Listed below are 10 point defects in crystals that contain aluminium together with their change in volume per atom and density of states near the Fermi level. These quantities were computed with PBE, and the calculations were run in VASP.

```
crystal   crystal structure                      defect  change in volume (%)  DOS within 0.4 eV of the Fermi level (states/eV per atom)
VMnAlC                P-6m2                    12.5% Sn                   1.9                                                      0.758
AlPt3            Cu3Au type  Fe-doped, cell of 32 atoms                  -0.1                                                      0.644
AlNi              CsCl type  Pt-doped, cell of 32 atoms                   1.5                                                      0.432
HfTaAlC               P-3m1   O-doped, cell of 32 atoms                  -0.3                                                      0.358
Al5Cu3                 Pmm2                       5% Ga                   0.1                                                      0.328
Al3Ni2                P-3m1  Zn-doped, cell of 30 atoms                   0.0                                                      0.316
HfAl3                I4/mmm                      25% Zr                   0.4                                                      0.300
Al5CuWMo             P4/mmm  Pt-doped, cell of 32 atoms                   1.0                                                      0.287
ZrAlB4                 Pmmm   C-doped, cell of 24 atoms                  -0.3                                                      0.193
Al3PN2                 P3m1                    16.7% Cd                   2.3                                                      0.164
```

The density of states near the Fermi level does not follow the change in volume per atom in any recognizable way across the crystals listed.